Elastic constant C33, elastic constant C13, bulk modulus and volume per atom across crystals of space group P4/mmm

The table below lists the elastic constant C33, elastic constant C13, bulk modulus and volume per atom of 15 crystals of space group P4/mmm, all calculated with PBEsol in VASP.

```
crystal,C33 (GPa),C13 (GPa),bulk modulus (GPa),volume per atom (Å³)
ZnAgPt2,242.1,169.66,197,14.93
VIr,441.6,235.09,302,13.47
AuPt,258.3,202.75,228,15.98
FePt,346.7,172.56,234,13.32
Ba2HfPbO6,275.5,76.35,145,14.99
Sc3GaN4,383.7,128.38,211,10.83
NbVMo2,400.9,150.59,235,15.20
ZnNiPt2,252.8,191.25,223,13.36
MgZn3O4,266.7,139.55,181,9.66
NbAlCo2,317.8,160.32,211,12.42
NaLaSi2O6,298.5,174.65,227,9.52
NaCdO2,218.1,48.19,102,12.11
Ta3AlRu2,262.9,142.92,203,16.00
SrPbO2,189.1,55.01,98,17.12
HfCo2Si,331.0,149.81,198,12.47
```

Sorting the table by elastic constant C13 shows the bulk modulus mostly rising with it, so crystals with a higher elastic constant C13 usually have a higher bulk modulus. The tendency does not hold for ZnNiPt2 and NbVMo2. Although the elastic constant C13 of ZnNiPt2 is higher (191.25 GPa against 150.59 GPa), its bulk modulus is lower than that of NbVMo2 (223 GPa against 235 GPa).

Likewise, ZnAgPt2 has a higher elastic constant C13 than Sc3GaN4, with 169.66 GPa against 128.38 GPa, and still its bulk modulus of 197 GPa is lower than the 211 GPa found for Sc3GaN4. The highest bulk modulus in the table belongs to VIr (302 GPa), and the lowest to SrPbO2 (98 GPa).